Calculated formation energy, density and volume per atom for 12 crystals that contain ruthenium are tabulated here. Method: r2SCAN, program: VASP 6.6.1.

```
crystal,structure,formation energy (eV/atom),density (g/cm³),volume per atom (Å³)
Sr2RuS2O2,Imm2,-1.7518,4.829,18.3
Nb3RuO8,Immm,-2.5203,6.095,11.5
Al4Ni2Ru2Mo,P3m1,-0.0722,6.227,15.5
TiRuO3,R3c,-2.2668,6.367,10.3
Al3Ru2,I4/mmm,-0.7784,6.945,13.5
NiRuSi2,Pmn2_1,-0.5956,7.029,12.8
Ti2CoRuSb2,R3m,-0.5905,7.688,18.0
FeRuBi2O6,Cm,-1.2247,8.453,13.2
Nb2Co3Ru,P6_3/mmc,-0.0983,9.511,13.5
ZrRu2,P6_3/mmc,-0.4119,9.909,16.4
ThLaRu6B4,P6/mmm,-0.5016,10.421,13.6
RuW7,Im-3m,0.0932,18.622,15.5
```

The density spans 4.829 g/cm³ (Sr2RuS2O2) to 18.622 g/cm³ (RuW7). The formation energy and the density tend to rise together, with some exceptions. Al4Ni2Ru2Mo and FeRuBi2O6 run against this: Al4Ni2Ru2Mo has the higher formation energy (-0.0722 eV/atom against -1.2247 eV/atom), yet its density is lower, 6.227 g/cm³ against 8.453 g/cm³.